The band gaps given here for 9 crystals that contain sulfur are results of GLLB-SC calculations carried out with GPAW. Prior to these calculations, the structures had been relaxed with PBE+D3(BJ). Mean atomic masses are taken from the chemical formula and are not results of the calculations.

| crystal | band gap (eV) | mean atomic mass (u) |
|---|---|---|
| W3MoS8 (Pmm2) | 1.3 | 75.33 |
| W2SeS3 (Cm) | 1.3 | 90.47 |
| Al2SeS (P3m1) | 2.4 | 41.25 |
| HfS3 (P2_1/m) | 2.0 | 68.67 |
| InS (C2/m) | 1.5 | 73.44 |
| W2Se3S (P2_1/m) | 1.3 | 106.11 |
| ZrHfS4 (P2/m) | 1.7 | 66.33 |
| ZrHf3Se3S5 (Pm) | 1.2 | 85.33 |
| Sc2Sb2Te3S3 (Cm) | 1.1 | 81.24 |

Al2SeS has the largest band gap of the table, 2.4 eV, and Sc2Sb2Te3S3 the smallest, 1.1 eV. The mean atomic mass mostly decreases as the band gap increases. W2Se3S does not follow this tendency. Compared with Sc2Sb2Te3S3, it has the larger band gap (1.3 eV against 1.1 eV), but the higher mean atomic mass (106.11 u against 81.24 u).